Crystals of space group Fm-3m: volume per atom and band gap

Using the unnamed code with r2SCAN, we calculated the volume per atom and band gap of 10 crystals of space group Fm-3m. Here are the numbers.

| crystal | volume per atom (Å³) | band gap (eV) |
|---|---|---|
| LiOsGe2O6 | 11.11 | 0.0 |
| Ba2TiSnO6 | 13.40 | 3.4 |
| AlRu7 | 13.60 | 0.0 |
| Ti6AlSnC2 | 14.80 | 0.0 |
| ZrNiF6 | 15.98 | 3.4 |
| AgAu7 | 17.49 | 0.0 |
| GaGe3 | 18.48 | 0.0 |
| K3MoCl6 | 30.59 | 2.4 |
| Cs2OsBr6 | 34.68 | 0.0 |
| LiTl2SbI6 | 40.80 | 2.0 |

The volume per atom is largest for LiTl2SbI6 (40.80 Å³) and smallest for LiOsGe2O6 (11.11 Å³). The volume per atom does not follow the band gap in any obvious way here.